Crystals that contain platinum: density and minimum optical phonon frequency

For 6 crystals that contain platinum, we calculated the density and minimum optical phonon frequency with HSE12, using the unnamed code, and collect the results here.

| crystal | structure | density (g/cm³) | min. optical phonon at Γ (cm⁻¹) |
|---|---|---|---|
| AgPt | P4/nmm | 15.537 | 76.37 |
| TiAlPt2 | P4/mmm | 13.239 | 81.16 |
| PtRh | P4/nmm | 17.345 | 88.13 |
| PtRu | P4/nmm | 17.468 | 96.43 |
| Pt4Mo | I4/m | 19.481 | 114.18 |
| Fe2PtSi | F-43m | 10.815 | 169.49 |

In this set, the minimum optical phonon frequency is highest for Fe2PtSi (169.49 cm⁻¹) and lowest for AgPt (76.37 cm⁻¹). In this table, minimum optical phonon frequency and density show no clear relation.